This table holds calculated maximum zone-centre phonon frequency without LO shift and Poisson's ratio for 15 crystals of space group Pmm2. The method is MACE-MPA-0, and the program is MACE 0.3.16. Unlike the other columns, the mean atomic mass is taken from the formula alone. These results say nothing about whether every crystal here can actually be made. Some exist only on paper.

| crystal | mean atomic mass (u) | max. phonon at Γ, no LO shift (cm⁻¹) | Poisson's ratio |
|---|---|---|---|
| TaPt2Mo | 166.77 | 168.9 | 0.331 |
| Ca2Ag2SbAs | 82.10 | 184.8 | 0.302 |
| Ni3Ag3Sn2 | 92.14 | 187.0 | 0.364 |
| NbPtIrW | 166.01 | 191.4 | 0.321 |
| AgPt2IrMo4 | 134.26 | 215.8 | 0.326 |
| MnCoCuPd | 70.96 | 225.7 | 0.303 |
| Fe2Ni6Pd3Pt | 81.52 | 242.7 | 0.318 |
| TiTaCo5Ru | 78.07 | 251.5 | 0.313 |
| FeCoNi2 | 58.04 | 257.1 | 0.291 |
| MgZn3Se4 | 67.04 | 278.5 | 0.312 |
| InBSbAs | 80.58 | 404.3 | 0.395 |
| ZrTi2NbSi8 | 42.05 | 406.1 | 0.237 |
| Al3B3AsP5 | 28.60 | 458.1 | 0.281 |
| ZrHf2NbN4 | 74.64 | 488.8 | 0.320 |
| Be3CdTe3Se | 75.15 | 517.4 | 0.282 |

Crystals with a higher Poisson's ratio mostly have a higher mean atomic mass too. Compare ZrHf2NbN4 and Ca2Ag2SbAs. The Poisson's ratio of ZrHf2NbN4 is higher, 0.320 against 0.302, but its mean atomic mass is lower: 74.64 u against 82.10 u. InBSbAs against NbPtIrW is another exception. InBSbAs has the higher Poisson's ratio, 0.395 against 0.321, yet its mean atomic mass is lower: 80.58 u against 166.01 u. The Poisson's ratio ranges from 0.237 for ZrTi2NbSi8 up to 0.395 for InBSbAs. NbPtIrW and ZrHf2NbN4 have nearly the same Poisson's ratio, 0.321 and 0.320, but clearly different mean atomic masses: 166.01 u against 74.64 u.